The table gives calculated outward shift of the neighbours, maximum shift of a host atom and gap between filled and empty levels for 10 point defects in crystals that contain molybdenum. The calculations were done in VASP 6.6.1 at the r2SCAN+D3(BJ) level.

| crystal | crystal structure | defect | mean outward shift of neighbours (Å) | max. shift of a host atom (Å) | gap between filled and empty levels (eV) |
|---|---|---|---|---|---|
| WMoTeSe3 | P3m1 | Mo vacancy (next to 3 Se and 3 Te), cell of 35 atoms | -0.029 | 0.18 | 0.00 |
| Mo2TeSeS2 | P3m1 | Se-on-Mo antisite (next to 3 S and 3 Te), cell of 24 atoms | 0.149 | 0.21 | 0.00 |
| W2Mo2TeS7 | P3m1 | S vacancy (site 1 of 7), cell of 35 atoms | 0.005 | 0.10 | 0.00 |
| W2Mo2SeS7 | P3m1 | W vacancy (next to 3 S and 3 Se), cell of 35 atoms | -0.015 | 0.13 | 0.00 |
| WMoSeS3 | P3m1 | Se-on-S antisite (site 3 of 3), cell of 24 atoms | 0.025 | 0.03 | 0.96 |
| WMoSe2S2 | P3m1 | Mo vacancy (next to 3 S and 3 Se), cell of 35 atoms | 0.037 | 0.17 | 0.00 |
| TaReMo2S8 | Pmm2 | Ta-on-Mo antisite (site 2 of 2), cell of 24 atoms | 0.022 | 0.03 | 0.00 |
| MoSeS | P-3m1 | S-on-Mo antisite (next to 6 Se), cell of 36 atoms | 0.117 | 0.21 | 0.00 |
| WMo3Se2S6 | Pmm2 | S-on-Mo antisite (next to 2 S and 4 Se), cell of 24 atoms | 0.036 | 0.12 | 0.00 |
| WMo3S8 | Pmm2 | W-on-Mo antisite (site 1 of 3), cell of 24 atoms | -0.001 | 0.01 | 1.00 |

Most of the time, the crystals whose maximum shift of a host atom is larger are the ones whose gap between filled and empty levels is smaller. The 7 crystals that contain selenium have a mean maximum shift of a host atom of 0.15 Å, compared with 0.05 Å for the others.